**Overview of gap between filled and empty levels and maximum atomic spin moment in point defects in crystals that contain oxygen**

For 7 point defects in crystals that contain oxygen, the gap between filled and empty levels and maximum atomic spin moment were calculated with PBEsol+SOC in VASP 6.6.1. The results are given below. All structures had previously been relaxed with PBEsol.

```
crystal  crystal structure                                                                defect  gap between filled and empty levels (eV)  max. spin moment of an atom (μB)
Bi2SeO2             I4/mmm                                            Gd-doped, cell of 25 atoms                                     0.704                             6.733
La2O3                P-3m1                                             V-doped, cell of 45 atoms                                     0.624                             1.693
MgZnO2               I-42d  Mn-doped, +0.75% biaxial strain in the (001) plane, cell of 32 atoms                                     0.254                             4.270
Zr2N2O                Immm                          25% V, +3% biaxial strain in the (100) plane                                     0.209                             0.899
LaNbO4              I4_1/a                                                                25% Ce                                     0.071                             0.858
NiO                   R-3m                                            Pb-doped, cell of 28 atoms                                     0.068                             1.290
BaNiO3              P6_3mc                                            Co-doped, cell of 30 atoms                                     0.000                             0.604
```

At 0.704 eV, the gap between filled and empty levels of Gd-doped Bi2SeO2 is the largest in the set. The gap between filled and empty levels of Co-doped BaNiO3, 0.000 eV, is the smallest. In general, a larger gap between filled and empty levels goes with a larger maximum atomic spin moment in this table. One exception is V-doped La2O3 compared with Mn-doped MgZnO2. Its gap between filled and empty levels of 0.624 eV exceeds the 0.254 eV of Mn-doped MgZnO2, while its maximum atomic spin moment of 1.693 μB is smaller than the 4.270 μB of Mn-doped MgZnO2.